## Crystals that contain palladium compared by elastic constant C13 and elastic constant C44

Here we compare 8 crystals that contain palladium by their elastic constant C13 and elastic constant C44. The values are not measured but calculated, with PET-OMat-S in UPET. The mean atomic mass is not a result of the calculations. It follows directly from the chemical formula.

```json
[
  {"crystal": "Ni2AgAuPd2Sn2 (P3m1)", "C13 (GPa)": 65, "mean atomic mass (u)": 109.1, "C44 (GPa)": 21.2},
  {"crystal": "BaSrHf2Pd4Bi4 (R3m)", "C13 (GPa)": 36, "mean atomic mass (u)": 153.6, "C44 (GPa)": 21.5},
  {"crystal": "Pd4SiGe3 (R3)", "C13 (GPa)": 101, "mean atomic mass (u)": 84.0, "C44 (GPa)": 25.2},
  {"crystal": "Mn2ZnPd (P4/mmm)", "C13 (GPa)": 101, "mean atomic mass (u)": 70.4, "C44 (GPa)": 75.4},
  {"crystal": "HfZnPd6 (P4/mmm)", "C13 (GPa)": 136, "mean atomic mass (u)": 110.3, "C44 (GPa)": 80.9},
  {"crystal": "AlFeNi3Pd3 (P-4m2)", "C13 (GPa)": 128, "mean atomic mass (u)": 72.3, "C44 (GPa)": 91.2},
  {"crystal": "Mn2Fe2Ni3Pd (P4mm)", "C13 (GPa)": 148, "mean atomic mass (u)": 63.0, "C44 (GPa)": 97.3},
  {"crystal": "NiPd (P4/nmm)", "C13 (GPa)": 160, "mean atomic mass (u)": 82.6, "C44 (GPa)": 102.6}
]
```

Crystals with a higher elastic constant C44 mostly have a higher elastic constant C13 as well. An exception is BaSrHf2Pd4Bi4: its elastic constant C44 is higher than that of Ni2AgAuPd2Sn2 (21.5 GPa against 21.2 GPa), yet its elastic constant C13 is lower (36 GPa against 65 GPa). No crystal in the table exceeds NiPd in elastic constant C44, which reaches 102.6 GPa there, and none falls below Ni2AgAuPd2Sn2, at 21.2 GPa.